Calculated values (PBE+D3(BJ), CP2K) of the formation energy, bulk modulus and volume per atom are tabulated for 10 crystals that contain indium.

| crystal | formation energy (eV/atom) | bulk modulus (GPa) | volume per atom (Å³) |
|---|---|---|---|
| Al2GaInO6 (R3) | −2.36 | 194.9 | 9.870 |
| GaIn2AsN2 (Imm2) | −0.08 | 101.9 | 17.876 |
| In2PN (P-4m2) | 0.04 | 87.2 | 20.501 |
| In2CS (P3m1) | 0.20 | 70.8 | 21.082 |
| In4SbP3 (I-42m) | −0.14 | 57.6 | 27.922 |
| In4SbAsP2 (P-42m) | −0.12 | 54.5 | 28.817 |
| InAs (wurtzite) | −0.17 | 53.7 | 28.810 |
| In2AsP (P-4m2) | −0.20 | 52.7 | 27.232 |
| In4SbAs2P (I-4) | −0.14 | 52.4 | 29.571 |
| AlInBiAs (Pmm2) | −0.05 | 48.5 | 30.133 |

As a rule, the volume per atom falls as the bulk modulus rises in this table. In4SbAsP2 and In2AsP run against this. In4SbAsP2 has the higher bulk modulus (54.5 GPa against 52.7 GPa), but its volume per atom, 28.817 Å³, is larger than the 27.232 Å³ of In2AsP.